Results for crystals that contain boron: bulk modulus and Debye temperature

This table gives calculated values of the bulk modulus and Debye temperature for 17 crystals that contain boron. All values come from PET-OMat-S calculations run in UPET.

```
crystal	structure	bulk modulus (GPa)	elastic Debye temperature (K)
In3B2As5	R3m	60.9	257.8
Al2B3Sb5	R3m	66.1	313.2
Ga2B2Sb3P	Fmm2	72.6	331.2
BaGa2B2	I4/mmm	61.8	340.9
AlB2Sb2P	I-4m2	85.5	364.7
Fe5SnB2	I4/mcm	151.3	459.5
WB	I4_1/amd	335.5	507.3
Ta3NbB4	Pm-3m	241.6	513.8
Al3GaB2AsP5	Cm	94.2	547.7
TaMnB2	Amm2	247.7	620.4
ThFeB4	Cmmm	218.3	649.4
Mg3BN3	P4/mmm	110.7	664.0
CoNiB2	P2_1/m	273.8	682.9
RuB2	Fddd	290.6	772.5
FeWB8	C2/m	264.2	870.2
B6AsP2N3	P31m	200.1	991.0
AlB3N4	Amm2	295.9	1343.6
```

On the whole, the Debye temperature rises with the bulk modulus: where the bulk modulus is higher, the Debye temperature is mostly higher too. Not every pair fits. Take WB (bulk modulus 335.5 GPa, Debye temperature 507.3 K) and B6AsP2N3 (bulk modulus 200.1 GPa, Debye temperature 991.0 K): WB has the higher bulk modulus, yet its Debye temperature is lower. The highest Debye temperature in the table belongs to AlB3N4 and the lowest Debye temperature to In3B2As5.